This table covers 9 point defects in crystals that contain aluminium. The maximum gap near the Fermi level and distance to the site's neighbours shown for each were calculated with r2SCAN, with the unnamed plane-wave code as the code.

```
crystal    crystal structure                                                               defect  max. gap near the Fermi level (eV)  mean distance to neighbours (Å)
ZnAlGaO4                Imma                                           Li-doped, cell of 28 atoms                               4.215                            1.968
YAl3B4O12                R32                                           Zn-doped, cell of 40 atoms                               5.686                            2.032
LaAlO3                  R-3c                                            W-doped, cell of 40 atoms                               2.945                            2.053
Ba2TaAlO6              Fm-3m                                           Zn-doped, cell of 40 atoms                               3.898                            2.055
LiAlO2              P4_12_12                                           Sn-doped, cell of 32 atoms                               3.219                            2.059
YAl4N5                  C2/m                                           Hf-doped, cell of 60 atoms                               2.198                            2.170
ScAlN2                 P-3m1                                           Sn-doped, cell of 48 atoms                               0.839                            2.189
Al2Os                 I4/mmm  Si-doped, −1.6% biaxial strain in the (001) plane, cell of 48 atoms                               0.505                            2.781
AlAgTe2                I-42d                                           Bi-doped, cell of 32 atoms                               0.998                            2.797
```

Broadly speaking, the crystals whose maximum gap near the Fermi level is larger are the ones whose distance to the site's neighbours is smaller. One exception is Zn-doped YAl3B4O12 compared with Li-doped ZnAlGaO4: Zn-doped YAl3B4O12 has the larger maximum gap near the Fermi level of the two (5.686 eV against 4.215 eV), yet its distance to the site's neighbours is larger (2.032 Å against 1.968 Å).